Listed in the table are the mean nearest-neighbour distance, density of states near the Fermi level and Fermi velocity of 15 crystals of two elements, computed with TPSS using the VASP 6.6.1 code.

```
crystal     structure  mean nearest-neighbour distance (Å)  DOS within 0.2 eV of the Fermi level (states/eV per atom)  mean Fermi velocity (×10⁵ m/s)
PdPt           P4/mmm                                 2.77                                                        1.9                           3.260
TiAg3      Cu3Au type                                 2.91                                                        1.4                           2.456
Co2Pd          P4/mmm                                 2.51                                                        1.2                           2.720
GaFe3           Fm-3m                                 2.47                                                        0.9                           2.636
Ti2Cd          I4/mmm                                 2.82                                                        0.7                           2.788
TaAg             Cmmm                                 2.74                                                        0.7                           5.669
TaS         NiAs type                                 2.53                                                        0.6                           6.116
ZrB         rock salt                                 2.45                                                        0.6                           6.438
PbSb          WC type                                 3.39                                                        0.6                          10.974
TiS         NiAs type                                 2.48                                                        0.5                           2.666
TiN          P6_3/mmc                                 2.03                                                        0.5                           4.723
AlAg        CsCl type                                 2.78                                                        0.4                           8.089
Hg2Sn    antifluorite                                 3.03                                                        0.4                          10.352
TaNi3          I4/mmm                                 2.55                                                        0.4                           4.395
ZrC         rock salt                                 2.35                                                        0.2                           5.686
```

In this table the mean nearest-neighbour distance and the Fermi velocity show no clear relation to each other. A similar mean nearest-neighbour distance does not guarantee a similar Fermi velocity. Ti2Cd has 2.82 Å and AlAg has 2.78 Å, yet their Fermi velocity values are 2.788 ×10⁵ m/s and 8.089 ×10⁵ m/s. The mean nearest-neighbour distance is largest for PbSb (3.39 Å) and smallest for TiN (2.03 Å).